This page collects 11 crystals that contain arsenic together with their mean nearest-neighbour distance and density, which we calculated with PBE using SIESTA 5.4.2. The mean atomic mass is not a result of the calculations but follows directly from the chemical formula.

| crystal | mean atomic mass (u) | mean nearest-neighbour distance (Å) | density (g/cm³) |
|---|---|---|---|
| Y2AsPO8 (I-4m2) | 34 | 1.7629 | 4.40 |
| AlInAsN3 (P2_1) | 43 | 1.9395 | 5.25 |
| Al2SbAs2P (Imm2) | 59 | 2.4885 | 3.75 |
| Al4In4Sb3AsP4 (Cm) | 71 | 2.5197 | 4.23 |
| AlGaIn2As3P (Pm) | 73 | 2.4984 | 4.62 |
| CsY2AsC (P4mm) | 80 | 2.7339 | 3.80 |
| Ga4Sb3As (P-43m) | 90 | 2.6110 | 5.18 |
| BaRu2As2 (I4/mmm) | 98 | 2.6675 | 7.41 |
| Sb5As3 (Cm) | 104 | 2.7394 | 5.86 |
| Ca2Hg2SbAs (P4mm) | 113 | 2.8604 | 6.08 |
| TaWMoAs3 (P3m1) | 114 | 2.5907 | 11.14 |

Crystals with a higher mean atomic mass mostly have a larger mean nearest-neighbour distance as well, although the trend is not strict. TaWMoAs3 and CsY2AsC break the pattern: TaWMoAs3 has the higher mean atomic mass of the two (114 u versus 80 u), and still its mean nearest-neighbour distance (2.5907 Å) is smaller than that of CsY2AsC (2.7339 Å). Calculations of this kind do not tell us whether all of these crystals can actually be made, and some of them exist only on paper.